**Calculated onset of strong absorption and reflectance at 589 nm for crystals that contain magnesium**

This table holds calculated values of the onset of strong absorption and reflectance at 589 nm for 10 crystals that contain magnesium. The calculations were done in VASP at the mBJ level. The crystal structures used here had been relaxed beforehand with HSE06.

<table>
<tr><th>crystal</th><th>onset of absorption above 10 per μm (eV)</th><th>reflectance at 589 nm (%)</th></tr>
<tr><td>Mg5CdO6 (P-6m2)</td><td>6.363</td><td>5.3</td></tr>
<tr><td>Mg2InAgS4 (I-42m)</td><td>3.715</td><td>13.4</td></tr>
<tr><td>MgGeP2 (I-42d)</td><td>2.923</td><td>25.7</td></tr>
<tr><td>Mg4GaInAg2S8 (Amm2)</td><td>3.856</td><td>13.3</td></tr>
<tr><td>Mg3ZnSe2S2 (Pm)</td><td>4.801</td><td>12.3</td></tr>
<tr><td>MgBe3Ge4P8 (C2)</td><td>3.073</td><td>27.6</td></tr>
<tr><td>MgBeGe2P4 (I-4)</td><td>2.822</td><td>27.7</td></tr>
<tr><td>Mg5HgO6 (P-6m2)</td><td>6.191</td><td>5.6</td></tr>
<tr><td>Mg5ZnO6 (P-6m2)</td><td>6.537</td><td>4.9</td></tr>
<tr><td>Mg3ZnSe2S2 (Cmm2)</td><td>4.798</td><td>12.2</td></tr>
</table>

The reflectance at 589 nm ranges from 4.9 % for Mg5ZnO6 up to 27.7 % for MgBeGe2P4. Crystals with a higher onset of strong absorption mostly have a lower reflectance at 589 nm, although this is a tendency rather than a strict rule.

Not every pair follows this. Although Mg3ZnSe2S2 (Pm) has a higher onset of strong absorption than Mg3ZnSe2S2 (Cmm2) (4.801 eV against 4.798 eV), its reflectance at 589 nm is higher (12.3 % against 12.2 %). For the 3 crystals that contain germanium, the mean reflectance at 589 nm comes to 27.0 %. The remaining crystals average 9.6 %.